The density and effective hole mass of 18 crystals of space group P3m1 were computed at the PBE level with VASP. The table below collects the results.

| crystal | density (g/cm³) | hole mass (mₑ) |
|---|---|---|
| Y2Al5BN8 | 3.83 | 0.908 |
| Be3HgS4 | 4.33 | 0.694 |
| Na2LiBr2Cl | 2.88 | 1.101 |
| Y3Sc2GaN6 | 5.51 | 0.528 |
| Mg2ZnCd3Se5S | 4.47 | 0.337 |
| La2LuScO6 | 6.79 | 2.215 |
| MgZn2SnO4 | 5.06 | 1.038 |
| Zn3Be2Hg3S8 | 5.30 | 0.424 |
| AlIn3P4 | 4.12 | 0.208 |
| Al3BN4 | 3.22 | 0.761 |
| Pb4Te2SeS | 6.19 | 0.666 |
| Ga2CS | 4.59 | 0.326 |
| Zn5SnS6 | 4.03 | 0.555 |
| Zn6SeS5 | 4.21 | 0.416 |
| Al2GaAs2P | 3.72 | 0.182 |
| BeCdHgTe3 | 6.14 | 0.112 |
| Al2GaAs3 | 4.08 | 0.163 |
| Al2B2PN3 | 3.09 | 0.391 |

The calculated effective hole mass was largest for La2LuScO6 (2.215 mₑ) and smallest for BeCdHgTe3 (0.112 mₑ). Comparing effective hole mass with density for these crystals gave no clear tendency in either direction. PBE usually gives volumes slightly larger than measured, and so densities slightly too low.